### Distance to the site's neighbours and change in volume per atom of point defects in crystals that contain sulfur

We calculate the distance to the site's neighbours and change in volume per atom of 9 point defects in crystals that contain sulfur with PET-MAD-S 1.6 in UPET, and the following table reports the results.

```
crystal     crystal structure                      defect  mean distance to neighbours (Å)  change in volume (%)
Rb2Pt3S4                 Fmmm  Cs-doped, cell of 36 atoms                           3.8595                 1.057
Cu2S                 P4_32_12                       25% P                           2.2804                −0.269
NiS                 NiAs type                    5.56% Cu                           2.4751                 0.721
Cu3Se2S                  Cmcm   P-doped, cell of 36 atoms                           2.2485                −0.905
Zr3HfSi4S4               I4mm                      25% As                           2.6754                 1.119
SnPb4SeS4                 R3m                    8.33% Sb                           2.9194                 1.165
LaZnSbS                P4/nmm  Zr-doped, cell of 32 atoms                           2.4830                −1.489
Zn2SeS                   P3m1                    16.7% Cl                           2.5151                 0.785
MgZn2CdS4                P3m1  Hg-doped, cell of 32 atoms                           2.5235                 0.155
```

A larger distance to the site's neighbours tends to go with a larger change in volume per atom in this table. Compare Zr-doped LaZnSbS with Cu2S with 25% P. The distance to the site's neighbours of Zr-doped LaZnSbS is larger (2.4830 Å against 2.2804 Å), while its change in volume per atom is smaller (−1.489 % against −0.269 %). For Zr-doped LaZnSbS the distance to the site's neighbours is 2.4830 Å, for Zn2SeS with 16.7% Cl it is 2.5151 Å, almost the same. The change in volume per atom, in contrast, differs clearly: −1.489 % and 0.785 %.